# Table of density of states near the Fermi level, formation energy and mean nearest-neighbour distance for crystals of three elements

The table lists the density of states near the Fermi level, formation energy and mean nearest-neighbour distance of 10 crystals of three elements, calculated with PBEsol in VASP.

| crystal | structure | DOS within 0.2 eV of the Fermi level (states/eV per atom) | formation energy (eV/atom) | mean nearest-neighbour distance (Å) |
|---|---|---|---|---|
| AuSn2Pb2 | Ccc2 | 0.5 | -0.0669 | 2.892 |
| Sc3Sb2S | P-3m1 | 0.4 | -1.2749 | 2.757 |
| Ti3Al2Mo | P-3m1 | 0.5 | -0.3803 | 2.674 |
| TiZn2Ni | Heusler | 0.5 | -0.2447 | 2.564 |
| TiMoSi | Fmmm | 0.8 | -0.6037 | 2.531 |
| NbSnS4 | Cmmm | 0.3 | -0.5788 | 2.455 |
| WSnSe5 | I4mm | 0.4 | 0.1643 | 2.450 |
| CaNi2P2 | I4/mmm | 0.4 | -0.9424 | 2.399 |
| Hf3TiN4 | R-3m | 0.3 | -1.9575 | 2.206 |
| TaNiH | Amm2 | 0.7 | -0.1017 | 1.828 |

The largest mean nearest-neighbour distance in the table is found for AuSn2Pb2 (2.892 Å), the smallest for TaNiH (1.828 Å). Within this set of crystals, the mean nearest-neighbour distance cannot be inferred from the density of states near the Fermi level, since no clear connection between the two is present.